We look at 9 crystals of space group P-6m2. Their minimum optical phonon frequency, shear modulus and elastic constant C11 were calculated with PET-OMat-S. The code was UPET.

```
crystal	min. optical phonon at Γ (cm⁻¹)	shear modulus (GPa)	C11 (GPa)
Ag3Rh	46.4	39.1	189.9
Cr4GaTlC2	52.5	81.8	231.1
TiWSN	61.0	47.6	199.5
ScVAlC	82.8	70.5	202.1
Nb5MoN6	87.7	169.2	531.0
Cr3Fe3Sn2	88.9	59.1	183.4
Ti4SiGe	149.3	74.2	230.8
Ti2BrN	173.5	101.6	287.8
HfCrN2	185.9	153.5	428.1
```

Sort the crystals by shear modulus. The elastic constant C11 then mostly rises along the list. So a higher shear modulus tends to go with a higher elastic constant C11. Cr3Fe3Sn2 and Ag3Rh are one exception. The shear modulus of Cr3Fe3Sn2 is higher (59.1 GPa against 39.1 GPa). But its elastic constant C11 is lower (183.4 GPa against 189.9 GPa). The highest elastic constant C11 in the table belongs to Nb5MoN6. The lowest belongs to Cr3Fe3Sn2. For the 4 crystals that contain nitrogen, the mean elastic constant C11 comes to 361.6 GPa. For all other crystals, it comes to 207.5 GPa. A caveat: calculations of this kind cannot tell us if every crystal here can be made. Some are known only on paper.